Below are 9 crystals that contain hydrogen, each with its band gap, density and mean nearest-neighbour distance as calculated with PBE+D3(BJ) in CP2K 2026.2.

| crystal | structure | band gap (eV) | density (g/cm³) | mean nearest-neighbour distance (Å) |
|---|---|---|---|---|
| Li2HClO | Pnma | 5.19 | 1.5 | 1.627 |
| Ag2HN | R3m | 0.00 | 7.3 | 1.658 |
| Cu2HN | R3m | 0.00 | 6.1 | 1.523 |
| CuBiH4O4 | P2/m | 0.00 | 5.5 | 1.236 |
| Ba8As4H2O | I4/mmm | 0.76 | 5.0 | 2.842 |
| Sr4H3F5 | P-43m | 4.81 | 3.8 | 2.523 |
| NaMgHBr2 | P2/m | 3.76 | 3.3 | 2.474 |
| Cd5Ge3H | I4/mcm | 0.00 | 7.3 | 2.422 |
| CsH | rock salt | 2.29 | 3.5 | 3.177 |

Crystals with a larger band gap mostly have a lower density. Counter to this tendency, the density of Sr4H3F5 (3.8 g/cm³) is higher than that of NaMgHBr2 (3.3 g/cm³), even though the band gap of Sr4H3F5 is larger (4.81 eV vs 3.76 eV).